**Calculated band gaps of crystals of three elements**

VASP 6.6.1 was used with r2SCAN+D4 to calculate the band gaps of the 12 crystals of three elements tabulated below. Before these calculations, all geometries had been optimised using HSE06. The column giving mean atomic mass is obtained from each formula and is not an outcome of the calculations.

| crystal | band gap (eV) | mean atomic mass (u) |
|---|---|---|
| SrCaF4 (P4/mmm) | 7.546 | 33.9 |
| NaLi2Sb (Heusler) | 1.201 | 39.7 |
| Na2LiSb (Heusler) | 1.093 | 43.7 |
| Na5LiSb2 (P4/mmm) | 1.005 | 45.7 |
| SrZnO2 (R-3m) | 2.720 | 46.2 |
| LaLuO3 (Pnma) | 4.807 | 72.4 |
| AlAgSe2 (I-42d) | 1.772 | 73.2 |
| BaBiO3 (R-3) | 0.534 | 78.9 |
| LaLuS3 (Pnma) | 2.684 | 82.0 |
| GaAlSb2 (I-42d) | 1.092 | 85.1 |
| AlAgTe2 (I-42d) | 1.699 | 97.5 |
| LaLuSe3 (Pnma) | 2.252 | 110.2 |

No consistent link between mean atomic mass and band gap is apparent in these data. The mean band gap is 1.098 eV for the 4 crystals that contain antimony and 3.002 eV for those that do not.